The mean nearest-neighbour distance and surface energy of films with (11-20) faces that contain carbon, as calculated

The table below gives the mean nearest-neighbour distance and surface energy of 14 films with (11-20) faces that contain carbon, as calculated with SevenNet-l3i5 in SevenNet.

| crystal | crystal structure | film | mean nearest-neighbour distance (Å) | surface energy (J/m²) |
|---|---|---|---|---|
| Ga2CO(11-20) | P3m1 | 6.7 Å | 1.9325 | 1.0 |
| TaNbC2(11-20) | P-6m2 | 7.6 Å | 2.1846 | 2.3 |
| Al4C3(11-20) | R-3m | 8.3 Å | 1.9626 | 1.8 |
| Nb3CN2(11-20) | P-6m2 | 4.5 Å | 2.0819 | 2.7 |
| TaSiC2(11-20) | R3m | 4.8 Å | 1.8972 | 1.8 |
| SiSn2C(11-20) | P3m1 | 3.9 Å | 2.2099 | 0.6 |
| TiTaAlC(11-20) | P-3m1 | 4.6 Å | 2.2338 | 2.3 |
| ZrHfCN(11-20) | R3m | 6.5 Å | 2.1479 | 2.6 |
| HfWC(11-20) | P3m1 | 6.2 Å | 2.0998 | 2.8 |
| NbVC(11-20) | P3m1 | 4.5 Å | 2.0231 | 2.8 |
| TiTaCN(11-20) | R3m | 6.1 Å | 2.0457 | 2.5 |
| HfMoCN(11-20) | P3m1 | 7.4 Å | 2.0965 | 2.1 |
| WSiC2(11-20) | P6_3mc | 4.7 Å | 1.8960 | 2.7 |
| ZrWC(11-20) | P3m1 | 6.2 Å | 2.1141 | 2.7 |

The mean nearest-neighbour distance ranges from 1.8960 Å for WSiC2(11-20) to 2.2338 Å for TiTaAlC(11-20). No clear relation between the mean nearest-neighbour distance and the surface energy can be seen in this table. Although their mean nearest-neighbour distances are nearly the same, 1.8972 Å for TaSiC2(11-20) and 1.8960 Å for WSiC2(11-20), the two differ clearly in surface energy: 1.8 J/m² for TaSiC2(11-20), 2.7 J/m² for WSiC2(11-20).